**Lattice parameters c of crystals of space group P2 that contain germanium, a worked exercise**

Consider the following 10 crystals of space group P2 that contain germanium. Their lattice parameters c were calculated using GPAW at the r2SCAN level, and the results are given in the table. Unlike the other columns, the mean atomic mass needs no calculation beyond the formula itself.

\begin{tabular}{lrr}
\hline
crystal & c (Å) & mean atomic mass (u) \\
\hline
GeSn3Pb4 & 6.6666 & 157.19 \\
HfTiSi2Ge2 & 6.1769 & 71.30 \\
Si4GeSn3 & 5.8775 & 67.64 \\
ZrHfTi2Si4Ge4 & 6.1927 & 64.03 \\
Si10GeSn5 & 5.8171 & 59.19 \\
Hf2GeSnO8 & 5.0905 & 56.36 \\
ZrHfGe2O8 & 5.6065 & 45.25 \\
HfSiGeO6 & 5.6285 & 41.69 \\
Ge3SnO8 & 4.8929 & 38.72 \\
ZrSiGeO6 & 5.6471 & 31.99 \\
\hline
\end{tabular}

- Of all the crystals listed, GeSn3Pb4 has the largest lattice parameter c (6.6666 Å) and Ge3SnO8 the smallest (4.8929 Å).
- Crystals with a larger lattice parameter c tend, on the whole, to have a higher mean atomic mass as well.
- Compare ZrSiGeO6 with Hf2GeSnO8. The lattice parameter c of ZrSiGeO6 is larger (5.6471 Å against 5.0905 Å), while its mean atomic mass is lower (31.99 u against 56.36 u).
- If we group together the 5 crystals that contain oxygen, their lattice parameters c average 5.3731 Å. The other crystals average 6.1462 Å.